Summary: formation energy and volume per atom of crystals that contain titanium

For 9 crystals that contain titanium I computed the formation energy and volume per atom with PBE in VASP. The table gives the results. Unlike the other columns, the mean atomic mass follows directly from the formula.

| crystal | structure | formation energy (eV/atom) | mean atomic mass (u) | volume per atom (Å³) |
|---|---|---|---|---|
| HfTi | C2/m | 0.04 | 113.2 | 19.96 |
| Ti4Al7Pt | Pmmm | −0.53 | 48.0 | 15.79 |
| TiRh | CsCl type | −0.72 | 75.4 | 15.03 |
| TiAl5CoMo | P4/mmm | −0.26 | 42.2 | 14.70 |
| YTiSO2 | P4/mmm | −2.39 | 40.2 | 14.65 |
| Ti3MnNi2Ge3 | Amm2 | −0.59 | 59.3 | 14.12 |
| Ti5SnN8 | R-3m | −1.00 | 33.6 | 11.48 |
| TiW4CN4 | P3m1 | −0.36 | 85.1 | 10.35 |
| NaLiTi4O6 | P-3m1 | −2.49 | 26.4 | 10.02 |

As a tendency, I see a higher formation energy in the crystals whose mean atomic mass is higher. Compared with TiAl5CoMo, TiRh has a higher mean atomic mass (75.4 u against 42.2 u) and still a formation energy that is lower (−0.72 eV/atom against −0.26 eV/atom). The formation energy ranges from −2.49 eV/atom for NaLiTi4O6 to 0.04 eV/atom for HfTi.